### Table of volume per atom and density of states near the Fermi level for a set of crystals that contain tin

Listed below are the volume per atom and density of states near the Fermi level of 14 crystals that contain tin. All values are calculated, with PBEsol as the method and SIESTA as the program.

| crystal | structure | volume per atom (Å³) | DOS within 0.2 eV of the Fermi level (states/eV per atom) |
|---|---|---|---|
| PtSn | NiAs type | 20.329 | 0.37 |
| Li4Au2SnPb | R3m | 17.555 | 0.25 |
| CoSn | P6/mmm | 16.472 | 0.73 |
| Rb2Sn2O5 | P4/mmm | 16.494 | 0.12 |
| SrFeSnBi | I4/mmm | 26.627 | 1.10 |
| Si3Sn2Pb3 | Cm | 31.170 | 0.26 |
| MnRuSn4 | I422 | 19.456 | 0.51 |
| LiRh2Sn | Heusler | 14.582 | 0.32 |
| GeSn | rock salt | 23.861 | 0.53 |
| CuAgSn8 | C222 | 24.627 | 0.42 |
| CuAuSn | R-3m | 18.989 | 0.35 |
| Ni4AgPdSn2 | R3m | 14.212 | 0.65 |
| Cu4PdSn | F-43m | 13.489 | 0.48 |
| GeSn5C4 | R3m | 18.596 | 0.32 |

Among all entries, the volume per atom is largest for Si3Sn2Pb3, with 31.170 Å³, and smallest for Cu4PdSn, with 13.489 Å³. A comparison of volume per atom and density of states near the Fermi level across the table reveals no clear trend. CoSn and Rb2Sn2O5 show that a similar volume per atom need not imply a similar density of states near the Fermi level: their volumes per atom are 16.472 Å³ and 16.494 Å³, their densities of states near the Fermi level 0.73 states/eV per atom and 0.12 states/eV per atom.